Calculated values (SevenNet-0+D3(BJ), SevenNet 0.13.0) of the density and volume per atom are tabulated for 12 crystals of three elements. Mean atomic masses are taken from the formulas, not from the calculations.

| crystal | structure | density (g/cm³) | volume per atom (Å³) | mean atomic mass (u) |
|---|---|---|---|---|
| W2Se3S | P-3m1 | 9.060 | 19.45 | 106.1 |
| LaTaO4 | Cmc2_1 | 7.736 | 13.73 | 64.0 |
| BiSbSe3 | P2/m | 6.911 | 27.28 | 113.5 |
| TiGeO4 | Pmn2_1 | 5.083 | 10.04 | 30.7 |
| La4S5O | Cm | 4.860 | 25.01 | 73.2 |
| BaNiF6 | R-3m | 4.650 | 13.84 | 38.8 |
| Ga2SeS | P3m1 | 4.523 | 22.99 | 62.6 |
| YSc3O6 | R3 | 4.176 | 12.71 | 32.0 |
| TiSnS4 | P-3m1 | 4.032 | 20.24 | 49.1 |
| AsPO4 | Pnma | 3.628 | 12.96 | 28.3 |
| CsGeCl3 | R3m | 3.415 | 30.33 | 62.4 |
| ZrSi3S8 | P-3m1 | 3.037 | 19.69 | 36.0 |

CsGeCl3 has the largest volume per atom (30.33 Å³) and TiGeO4 the smallest volume per atom (10.04 Å³). A tendency is seen for the mean atomic mass to be higher in crystals whose volume per atom is larger.

Against the tendency, the mean atomic mass of CsGeCl3 is lower than that of W2Se3S (62.4 u against 106.1 u), although CsGeCl3 has the larger volume per atom (30.33 Å³ against 19.45 Å³). W2Se3S and ZrSi3S8 have nearly the same volume per atom (19.45 Å³ and 19.69 Å³) but clearly different mean atomic masses (106.1 u and 36.0 u).